Distance to the site's neighbours, change in volume per atom and substitution energy, point defects in crystals that contain boron

14 point defects in crystals that contain boron with their distance to the site's neighbours, change in volume per atom and substitution energy, calculated with PBEsol in the unnamed plane-wave code.

```
crystal   crystal structure                                                               defect  mean distance to neighbours (Å)  change in volume (%)  substitution energy (eV)
FeNi3B4                  Pm                                           Co-doped, cell of 32 atoms                             2.11                  −0.1                       0.1
InB2N3                 P3m1                                           Sn-doped, cell of 48 atoms                             2.06                   0.1                       0.4
CoB                    Pnma                                           Mn-doped, cell of 32 atoms                             2.11                   0.5                       0.4
CrB                    Cmcm                                            W-doped, cell of 24 atoms                             2.24                   2.5                       0.5
ThIr3B2              P6/mmm                                           Fe-doped, cell of 36 atoms                             2.16                  −0.9                       0.6
TiB2                 P6/mmm                                           Sc-doped, cell of 24 atoms                             2.40                   1.9                       0.7
ZrB2                 P6/mmm                                           Nb-doped, cell of 24 atoms                             2.50                  −1.4                       0.8
Fe5SiB2              I4/mcm                                           Ge-doped, cell of 32 atoms                             2.41                   1.0                       1.0
MnB2                 P6/mmm                                            N-doped, cell of 24 atoms                             1.58                   0.7                       2.0
CuBC4N4               P-43m                                           Cd-doped, cell of 40 atoms                             2.14                   4.0                       2.3
AlCu2BS4                I-4                                           Sn-doped, cell of 32 atoms                             2.54                   2.8                       2.9
VB2                  P6/mmm                                            N-doped, cell of 24 atoms                             1.63                   0.6                       3.3
SiB3                   Imma                                           Zn-doped, cell of 64 atoms                             2.07                   1.6                       3.5
LiGeBO4                 I-4  Hg-doped, −1.2% biaxial strain in the (001) plane, cell of 56 atoms                             2.28                   2.4                       6.3
```

Between distance to the site's neighbours and change in volume per atom there is no clear trend in these data. For Fe-doped ThIr3B2 and Cd-doped CuBC4N4, distance to the site's neighbours is nearly equal at 2.16 Å and 2.14 Å, yet change in volume per atom is −0.9 % and 4.0 %. Sn-doped AlCu2BS4 tops the table in distance to the site's neighbours with 2.54 Å, and N-doped MnB2 comes last with 1.58 Å.